For 11 crystals that contain indium, the minimum direct gaps below were calculated with HSE06@PBE in GPAW. The structures had been relaxed beforehand with a different method, PBEsol. Unlike the other columns, the mean atomic mass comes from the formula, not from the calculations.

```json
[
  {"crystal": "In6AsP5 (C222)", "minimum direct gap (eV)": 1.2, "mean atomic mass (u)": 76.6},
  {"crystal": "In2O3 (P3_121)", "minimum direct gap (eV)": 1.6, "mean atomic mass (u)": 55.5},
  {"crystal": "GaInP2 (P-4m2)", "minimum direct gap (eV)": 1.8, "mean atomic mass (u)": 61.6},
  {"crystal": "AlGaIn2Sb4 (Pm)", "minimum direct gap (eV)": 0.7, "mean atomic mass (u)": 101.7},
  {"crystal": "AlIn2P3 (Imm2)", "minimum direct gap (eV)": 2.1, "mean atomic mass (u)": 58.3},
  {"crystal": "AlInS3 (R-3c)", "minimum direct gap (eV)": 2.3, "mean atomic mass (u)": 47.6},
  {"crystal": "YAl2Ga2InSb6 (Cm)", "minimum direct gap (eV)": 0.9, "mean atomic mass (u)": 94.0},
  {"crystal": "AlGa6InN8 (Cm)", "minimum direct gap (eV)": 2.7, "mean atomic mass (u)": 42.0},
  {"crystal": "Al5InP6 (P3m1)", "minimum direct gap (eV)": 2.5, "mean atomic mass (u)": 36.3},
  {"crystal": "YAl3In2N6 (Cm)", "minimum direct gap (eV)": 2.7, "mean atomic mass (u)": 40.3},
  {"crystal": "In2SiGeO7 (Cm)", "minimum direct gap (eV)": 4.3, "mean atomic mass (u)": 40.2}
]
```

At 4.3 eV, the minimum direct gap of In2SiGeO7 is the largest. At 0.7 eV, that of AlGaIn2Sb4 is the smallest. As a tendency, the minimum direct gap is smaller where the mean atomic mass is higher.

Compare AlGa6InN8 and Al5InP6: AlGa6InN8 has the higher mean atomic mass (42.0 u, 36.3 u), but the larger minimum direct gap (2.7 eV, 2.5 eV). Compare YAl3In2N6 (mean atomic mass 40.3 u, minimum direct gap 2.7 eV) with In2SiGeO7 (mean atomic mass 40.2 u, minimum direct gap 4.3 eV): close in mean atomic mass, clearly apart in minimum direct gap. Some of these crystals exist only on paper, and calculations like these do not show which can be made.